**Point defects in crystals that contain zinc and their calculated change in volume per atom, maximum gap near the Fermi level and maximum atomic spin moment**

Calculations with HSE06 in the unnamed plane-wave code supply the change in volume per atom, maximum gap near the Fermi level and maximum atomic spin moment of 13 point defects in crystals that contain zinc, and these values make up the table below.

| crystal | crystal structure | defect | change in volume (%) | max. gap near the Fermi level (eV) | max. spin moment of an atom (μB) |
|---|---|---|---|---|---|
| MgZn6Te2Se5 | R3m | Sb-doped, cell of 42 atoms | 0.689 | 0.7 | 0.4 |
| ZnCu2SiS4 | Pmn2_1 | Sb-doped, cell of 32 atoms | 3.310 | 1.1 | 0.2 |
| ZnGeAs2 | I-42d | Nb-doped, cell of 40 atoms | 0.720 | 1.2 | 0.7 |
| ZnGeN2 | Pna2_1 | Si-doped, cell of 32 atoms | 4.597 | 1.3 | 0.3 |
| ZnTe | zinc blende | Zr-doped, cell of 32 atoms | 1.899 | 1.3 | 1.2 |
| Zn2PN3 | Cmc2_1 | Se-doped, cell of 36 atoms | 4.702 | 1.5 | 0.1 |
| Zn3Al2Se6 | R3 | 16.7% In | 4.250 | 1.6 | 0.2 |
| ZnS | P6_3mc | Ti-doped, cell of 32 atoms | 1.247 | 1.6 | 1.5 |
| ZnGeO3 | Pnma | P-doped, cell of 40 atoms | 4.537 | 1.7 | 0.4 |
| ZnAlNO | Pca2_1 | C-doped, cell of 32 atoms | 1.137 | 1.7 | 0.5 |
| ZnGa2O4 | spinel | Se-doped, cell of 28 atoms | 3.023 | 2.0 | 0.4 |
| ZnCN2 | I-42d | Se-doped, cell of 32 atoms | 4.719 | 2.1 | 0.2 |
| Mg2ZnSe2S | Cmc2_1 | Cu-doped, cell of 48 atoms | -0.173 | 2.2 | 0.5 |

The maximum atomic spin moment is largest for Ti-doped ZnS, which reaches 1.5 μB, and smallest for Se-doped Zn2PN3, which has 0.1 μB. A larger change in volume per atom is generally accompanied by a smaller maximum atomic spin moment in this table. Consider, as a counterexample, Zr-doped ZnTe and Sb-doped MgZn6Te2Se5. The change in volume per atom is 1.899 % for Zr-doped ZnTe and 0.689 % for Sb-doped MgZn6Te2Se5, whereas the maximum atomic spin moment is 1.2 μB and 0.4 μB, so the maximum atomic spin moment of Zr-doped ZnTe is larger despite its larger change in volume per atom. Consider, too, Ti-doped ZnS and Cu-doped Mg2ZnSe2S. Here Ti-doped ZnS has the larger change in volume per atom, 1.247 % against -0.173 %, while its maximum atomic spin moment of 1.5 μB is larger than that of Cu-doped Mg2ZnSe2S (0.5 μB).